Here we have 11 crystals that contain cadmium. Their minimum optical phonon frequency and volume per atom were computed with PBE, using VASP. The mean atomic mass in the table is not a calculated result: it follows directly from the chemical formula.

<table>
<tr><th>crystal</th><th>structure</th><th>min. optical phonon at Γ (cm⁻¹)</th><th>mean atomic mass (u)</th><th>volume per atom (Å³)</th></tr>
<tr><td>Mg2ZnCdO4</td><td>P4mm</td><td>85.70</td><td>36</td><td>11.0</td></tr>
<tr><td>Cd2SiO4</td><td>I4/mmm</td><td>93.52</td><td>45</td><td>10.9</td></tr>
<tr><td>GaInCdO4</td><td>R3m</td><td>65.10</td><td>52</td><td>13.3</td></tr>
<tr><td>In2Cd2O5</td><td>P6_3/mmc</td><td>21.18</td><td>59</td><td>15.3</td></tr>
<tr><td>CdZnS2</td><td>Pmc2_1</td><td>45.47</td><td>60</td><td>23.0</td></tr>
<tr><td>Zn3Cd2TeS4</td><td>R3m</td><td>20.62</td><td>68</td><td>24.2</td></tr>
<tr><td>Zn4CdTe2S3</td><td>R3m</td><td>26.80</td><td>73</td><td>25.0</td></tr>
<tr><td>ZnCd3Se4</td><td>P-43m</td><td>40.37</td><td>90</td><td>28.2</td></tr>
<tr><td>SrCd2Sb2</td><td>P-3m1</td><td>41.60</td><td>111</td><td>31.4</td></tr>
<tr><td>Cd2BiCl</td><td>P-6m2</td><td>-35.24</td><td>117</td><td>33.5</td></tr>
<tr><td>CdAg2Pb</td><td>Pmm2</td><td>47.17</td><td>134</td><td>22.3</td></tr>
</table>

For most of these crystals, a higher minimum optical phonon frequency goes along with a smaller volume per atom. Look at SrCd2Sb2 and In2Cd2O5 to see that the rule is not strict: SrCd2Sb2 has a higher minimum optical phonon frequency (41.60 cm⁻¹ against 21.18 cm⁻¹), but a larger volume per atom (31.4 Å³ against 15.3 Å³). Zn3Cd2TeS4 and ZnCd3Se4 form one more exception. Although ZnCd3Se4 has the higher minimum optical phonon frequency (40.37 cm⁻¹, compared with 20.62 cm⁻¹ for Zn3Cd2TeS4), the volume per atom of ZnCd3Se4 is larger, at 28.2 Å³ against 24.2 Å³. Among the crystals that contain oxygen, 4 in number, the mean minimum optical phonon frequency is 66.38 cm⁻¹. For the other crystals it is 26.68 cm⁻¹.

Keep in mind that the table lists imaginary frequencies as negative numbers. If one shows up, the structure is not stable as it stands. Keep in mind that some of these crystals exist only on paper, and calculations like these cannot show whether all of them can be made.